Computed volume per atom and longitudinal speed of sound for crystals of three elements

For each of 8 crystals of three elements, the table gives the volume per atom and longitudinal speed of sound, computed with r2SCAN using the unnamed code.

| crystal | structure | volume per atom (Å³) | longitudinal speed of sound (km/s) |
|---|---|---|---|
| Hg4Se3S | Cm | 28.67 | 3.0 |
| Li4MgHg3 | Im-3m | 17.87 | 2.8 |
| InCuO2 | R-3m | 13.67 | 5.5 |
| YAlN2 | P4/mmm | 12.08 | 8.8 |
| MgCdSe2 | P-4m2 | 27.52 | 4.0 |
| Ni2BC | C2/m | 8.10 | 6.8 |
| Mg2VO3 | C2/m | 9.48 | 8.9 |
| TaVB4 | Pmma | 8.51 | 8.2 |

As a loose trend, the volume per atom is smaller in those crystals whose longitudinal speed of sound is higher. The comparison of YAlN2 with Ni2BC goes against the trend. With 8.8 km/s to 6.8 km/s, YAlN2 has the higher longitudinal speed of sound, but with 12.08 Å³ to 8.10 Å³, its volume per atom is the larger of the two. The volume per atom spans the range from 8.10 Å³ for Ni2BC to 28.67 Å³ for Hg4Se3S.